The surface energy and work function given here for 8 films with (010) faces were obtained by calculation, with PBEsol as the method and the unnamed code as the code.

```
crystal         crystal structure   film  surface energy (J/m²)  work function (eV)
CoIr2Ru(010)                   Cm  5.4 Å                    3.5                4.82
NiPdGe2(010)               P2_1/m  5.3 Å                    1.4                4.49
NiCuAgSn(010)              P2_1/m  4.3 Å                    1.1                4.42
WMoSi2Ge2(010)               Amm2  9.2 Å                    2.2                4.42
TiAl4Co(010)                 Amm2  3.9 Å                    1.6                4.34
AlSb(010)                      Cm  6.4 Å                    0.5                4.05
Hf2NbVN4(010)                  Cm  4.7 Å                    2.8                3.74
UReB4(010)                   Cmmm  9.3 Å                    3.0                3.21
```

Of the crystals in the table, CoIr2Ru(010) has the largest work function, at 4.82 eV, and UReB4(010) the smallest work function, at 3.21 eV. The surface energy gives little indication of the work function here, since the two do not follow each other in any clear way.